# Screening of crystals that contain tin: effective electron mass, effective hole mass and minimum direct gap

For each of 9 crystals that contain tin, the effective electron mass, effective hole mass and minimum direct gap given in the table were obtained from SCAN calculations carried out with VASP. Prior to these calculations, all structures were relaxed with rev-vdW-DF2.

```
crystal   structure  electron mass (mₑ)  hole mass (mₑ)  minimum direct gap (eV)
Sn3Se2S4       P3m1                 0.4            0.69                     1.41
MgSn3O4        P4mm                 0.5            0.92                     2.06
GeSnO2       Pmc2_1                 0.4            0.55                     1.90
SnPbTeS      Pmn2_1                 0.2            0.11                     0.72
CdSnO2       P4/nmm                 0.5            0.72                     1.44
SnPbBr4        P2/m                 0.4            0.95                     2.42
SnPbNF         Amm2                 0.3            0.69                     1.33
GeSnSe2      Cmc2_1                 0.2            0.30                     0.35
GeSnS2       Pmc2_1                 0.3            0.56                     1.37
```

SnPbBr4 shows the largest minimum direct gap in the set, 2.42 eV, while the smallest minimum direct gap, 0.35 eV, is found for GeSnSe2. Crystals with a larger minimum direct gap tend to have a larger effective electron mass as well, although the trend is not without exceptions. SnPbBr4 and CdSnO2 go against this tendency. SnPbBr4 has the larger minimum direct gap of the two (2.42 eV against 1.44 eV). Yet its effective electron mass is smaller: 0.4 mₑ against 0.5 mₑ.